### Formation energies of crystals that contain germanium: calculated values

In the table, calculated values of the formation energies are given for 9 crystals that contain germanium. The calculations were performed with Quantum ESPRESSO at the PBEsol level. Unlike the other quantities, the mean atomic mass follows from the composition alone and was not obtained from the calculations.

<table>
<tr><th>crystal</th><th>structure</th><th>formation energy (eV/atom)</th><th>mean atomic mass (u)</th></tr>
<tr><td>Si3Ge3PbC</td><td>Pmm2</td><td>0.2898</td><td>65.2</td></tr>
<tr><td>SiGeSn2</td><td>P3m1</td><td>0.0992</td><td>84.5</td></tr>
<tr><td>NiPt3Si2Ge2</td><td>Pm</td><td>−0.5752</td><td>105.7</td></tr>
<tr><td>Pt8Si7Ge</td><td>Pm</td><td>−0.7014</td><td>114.4</td></tr>
<tr><td>Hg2GePbO6</td><td>R-3</td><td>−0.8730</td><td>77.7</td></tr>
<tr><td>ZrSiGe2O8</td><td>C2</td><td>−2.3327</td><td>32.7</td></tr>
<tr><td>ZrSi2GeO8</td><td>I-42m</td><td>−2.4037</td><td>29.0</td></tr>
<tr><td>HfGeO4</td><td>P2_1/m</td><td>−2.5524</td><td>52.5</td></tr>
<tr><td>Li4Ti2SiGeO10</td><td>P-4m2</td><td>−2.5949</td><td>21.3</td></tr>
</table>

Of all entries, Si3Ge3PbC has the highest formation energy and Li4Ti2SiGeO10 the lowest, with 0.2898 eV/atom and −2.5949 eV/atom respectively. A tendency is observed for the mean atomic mass to be higher where the formation energy is higher. Not every pair fits. For Si3Ge3PbC the formation energy is 0.2898 eV/atom and the mean atomic mass is 65.2 u. For Pt8Si7Ge they are −0.7014 eV/atom and 114.4 u. The mean atomic mass of Si3Ge3PbC is lower, although its formation energy is higher. The mean formation energy is −2.1513 eV/atom for the 5 crystals that contain oxygen and −0.2219 eV/atom for those that do not.